Crystals of space group Cm that contain oxygen: volume per atom, lattice parameter c, transverse speed of sound and longitudinal speed of sound

PET-MAD-S 1.6 calculations in UPET give the volume per atom, lattice parameter c, transverse speed of sound and longitudinal speed of sound of the 7 crystals of space group Cm that contain oxygen listed here.

```
crystal	volume per atom (Å³)	c (Å)	transverse speed of sound (km/s)	longitudinal speed of sound (km/s)
TaWO3	11.14	7.4996	3.028	5.5
TaNbW2S5O3	15.97	6.3293	3.082	5.9
Ta2NbWO6	11.30	7.5136	3.161	5.7
Ti2RuWO8	12.13	6.4223	3.333	6.6
TaNbO3	11.49	7.5181	3.338	5.9
Ti2WMoO8	12.21	6.5392	3.416	6.7
Al2WSnO8	11.82	6.4752	3.548	6.9
```

In most cases, the crystals with the higher longitudinal speed of sound also have the higher transverse speed of sound. One exception is TaNbW2S5O3. Its longitudinal speed of sound is higher than that of Ta2NbWO6, 5.9 km/s against 5.7 km/s, but its transverse speed of sound is lower, 3.082 km/s against 3.161 km/s. The longitudinal speed of sound is highest for Al2WSnO8 and lowest for TaWO3, at 6.9 km/s and 5.5 km/s.